### Computed densities of states near the Fermi level for crystals that contain niobium

We calculated the densities of states near the Fermi level of 11 crystals that contain niobium with vdW-DF-cx, using SIESTA, and collect the results here. The crystal structures were relaxed beforehand with PBE. Only the mean atomic mass is not a calculated result. It is obtained from the chemical formula.

| crystal | structure | DOS within 0.2 eV of the Fermi level (states/eV per atom) | mean atomic mass (u) |
|---|---|---|---|
| CaSc2NbO6 | R32 | 0.436 | 32 |
| SrNbO3 | cubic perovskite | 0.245 | 46 |
| NbMoN2 | P6_3/mmc | 0.350 | 54 |
| Sr2HfNbO6 | P4/mmm | 0.240 | 54 |
| NbVAsP | Imm2 | 0.329 | 62 |
| HfNb2CN2 | I4mm | 0.304 | 67 |
| ZrNbPb2O6 | Pmm2 | 0.395 | 69 |
| ScNbVMo | Pm | 1.266 | 71 |
| Nb3Ga | Pm-3n | 1.544 | 87 |
| Nb3Sn | Pm-3n | 1.496 | 99 |
| Nb3Au | Pm-3n | 1.463 | 119 |

The density of states near the Fermi level spans from 0.240 states/eV per atom for Sr2HfNbO6 to 1.544 states/eV per atom for Nb3Ga. As a rule, the density of states near the Fermi level is higher where the mean atomic mass is higher, with some exceptions. One exception is HfNb2CN2, with a mean atomic mass of 67 u and a density of states near the Fermi level of 0.304 states/eV per atom, compared with CaSc2NbO6, with a mean atomic mass of 32 u and a density of states near the Fermi level of 0.436 states/eV per atom. Its mean atomic mass is higher, but its density of states near the Fermi level is lower. A second exception is Nb3Au against Nb3Ga: Nb3Au has the higher mean atomic mass (119 u against 87 u), yet its density of states near the Fermi level of 1.463 states/eV per atom is lower than the 1.544 states/eV per atom of Nb3Ga. If we split the table, the 4 crystals that contain oxygen come to a mean density of states near the Fermi level of 0.329 states/eV per atom, compared with 0.965 states/eV per atom for the remaining ones.